### Band gaps of crystals that contain thallium

For 13 crystals that contain thallium, we worked out the band gaps. The method was PBEsol, and the program was the unnamed code. The table shows the values. Unlike the other columns, the mean atomic mass is not calculated. It is taken from the formula.

| crystal | band gap (eV) | mean atomic mass (u) |
|---|---|---|
| Lu2Tl (P6_3/mmc) | 0.00 | 185 |
| Tl5Te3 (I4/mcm) | 0.00 | 176 |
| Tl4HgI6 (P4/mnc) | 1.24 | 162 |
| TlBiSe2 (R-3m) | 0.07 | 143 |
| TlSe (Pm-3m) | 0.00 | 142 |
| Tl2O (antifluorite) | 0.00 | 142 |
| Tl2O (R-3m) | 0.38 | 142 |
| TlF (Pbcm) | 2.84 | 112 |
| TlF (NiAs type) | 1.90 | 112 |
| Tl3AsS4 (Pnma) | 1.44 | 102 |
| TlCl3 (Pnma) | 1.53 | 78 |
| TlCdF3 (cubic perovskite) | 3.65 | 75 |
| LiScTl2Cl6 (Fm-3m) | 3.72 | 67 |

In most cases, a higher mean atomic mass goes with a smaller band gap. There may be exceptions. The trend does not hold for Tl4HgI6 and TlSe. Tl4HgI6 has a mean atomic mass of 162 u and TlSe one of 142 u. Still, the band gap of Tl4HgI6 is larger: 1.24 eV against 0.00 eV. TlBiSe2 and Tl2O (antifluorite) do not follow the trend either. The band gap of TlBiSe2 (0.07 eV) is larger than the band gap of Tl2O (antifluorite) (0.00 eV). This is even though the mean atomic mass of TlBiSe2 (143 u) is higher than that of Tl2O (antifluorite) (142 u). Of the crystals in the table, 3 contain fluorine. On average, their band gap is 2.80 eV. For the remaining ones it is 0.84 eV.

The band gaps here come from PBEsol. These are usually smaller than measured band gaps.